# A table of minimum direct gaps for crystals that contain indium

The table lists the minimum direct gaps of 9 crystals that contain indium, calculated with TASK in GPAW. Structural relaxation preceded these calculations and used PBEsol. Unlike the other columns, the mean atomic mass comes from the formula, not from the calculations.

| crystal | minimum direct gap (eV) | mean atomic mass (u) |
|---|---|---|
| InSb (zinc blende) | 0.47 | 118.3 |
| InF3 (ReO3 type) | 7.04 | 43.0 |
| GaInAs2 (P3m1) | 0.74 | 83.6 |
| Al2InN3 (Cc) | 3.13 | 35.1 |
| InF3 (R-3c) | 6.74 | 43.0 |
| Al3InO6 (R32) | 5.63 | 29.2 |
| AlIn2As3 (Cc) | 1.59 | 80.2 |
| In2O3 (R-3c) | 2.72 | 55.5 |
| InAgSe2 (I-42d) | 0.95 | 95.2 |

- Crystals with a larger minimum direct gap tend to have a lower mean atomic mass.
- Compared with Al3InO6, InF3 (ReO3 type) has a larger minimum direct gap (7.04 eV against 5.63 eV) but a higher mean atomic mass (43.0 u against 29.2 u), contrary to the trend.
- Among these crystals, the minimum direct gap is largest for InF3 (ReO3 type) (7.04 eV) and smallest for InSb (0.47 eV).